### Crystals of space group Cmmm: formation energy, density and volume per atom

For 7 crystals of space group Cmmm, formation energy, density and volume per atom were computed at the r2SCAN+rVV10 level using VASP and are summarized in the table.

```
crystal	formation energy (eV/atom)	density (g/cm³)	volume per atom (Å³)
NbW	-0.02	13.752	16.709
Nb3Au	-0.11	11.088	17.809
NbAg	0.27	9.658	17.259
Nb3Pd	-0.17	9.293	17.205
Nb3Cu	0.04	8.555	16.609
BaSrHf2O6	-3.80	8.036	14.008
HfTiSi2	-0.48	7.394	15.862
```

Crystals with a higher density tend to have a larger volume per atom. For NbW and NbAg the trend does not hold: NbW has the higher density (13.752 g/cm³, 9.658 g/cm³ for NbAg), and its volume per atom of 16.709 Å³ is smaller than the 17.259 Å³ of NbAg.

Densities are obtained as mean atomic mass over volume per atom. A factor of 1.6605 converts u/Å³ into g/cm³. The density ranges from 7.394 g/cm³ for HfTiSi2 to 13.752 g/cm³ for NbW.